Point defects in crystals that contain tantalum: density of states near the Fermi level, defect formation energy, maximum shift of a host atom and outward shift of the neighbours

Below you'll find density of states near the Fermi level, defect formation energy, maximum shift of a host atom and outward shift of the neighbours for 7 point defects in crystals that contain tantalum. These are calculated values (PBE, run in VASP).

| crystal | crystal structure | defect | DOS within 0.4 eV of the Fermi level (states/eV per atom) | defect formation energy (eV) | max. shift of a host atom (Å) | mean outward shift of neighbours (Å) |
|---|---|---|---|---|---|---|
| TiTaAl3Ag | Amm2 | Ta vacancy, cell of 35 atoms | 0.525 | 0.80 | 0.134 | -0.06 |
| TaWSi4 | C2/m | W vacancy, cell of 35 atoms | 0.292 | 3.73 | 0.105 | -0.05 |
| TiTaSi4 | F222 | Ti-on-Ta antisite, cell of 36 atoms | 0.285 | -0.35 | 0.049 | -0.03 |
| Hf2TaNbC4 | P2/m | Ta-on-Nb antisite, cell of 32 atoms | 0.286 | -0.16 | 0.011 | -0.01 |
| Ba2TaFeO6 | P4/mmm | O vacancy (next to 2 Ta), cell of 29 atoms | 0.222 | 3.90 | 2.561 | 0.00 |
| Ta2NbSi6 | C222 | Si-on-Ta antisite, cell of 36 atoms | 0.327 | 4.26 | 0.246 | 0.00 |
| TaNbN | Cm | N vacancy (site 2 of 2), cell of 26 atoms | 0.474 | 3.51 | 0.032 | 0.01 |

The O vacancy in Ba2TaFeO6 has the largest maximum shift of a host atom in the table (2.561 Å), and the Ta-on-Nb antisite in Hf2TaNbC4 has the smallest maximum shift of a host atom (0.011 Å). Broadly, the crystals with a higher defect formation energy are the ones with a larger maximum shift of a host atom, though there are exceptions. One exception is the W vacancy in TaWSi4 compared with the Ta vacancy in TiTaAl3Ag: the defect formation energy of the W vacancy in TaWSi4 is higher (3.73 eV against 0.80 eV), but its maximum shift of a host atom is smaller, at 0.105 Å against 0.134 Å.

These are neutral defects, with energies given for atom exchange with the pure elements.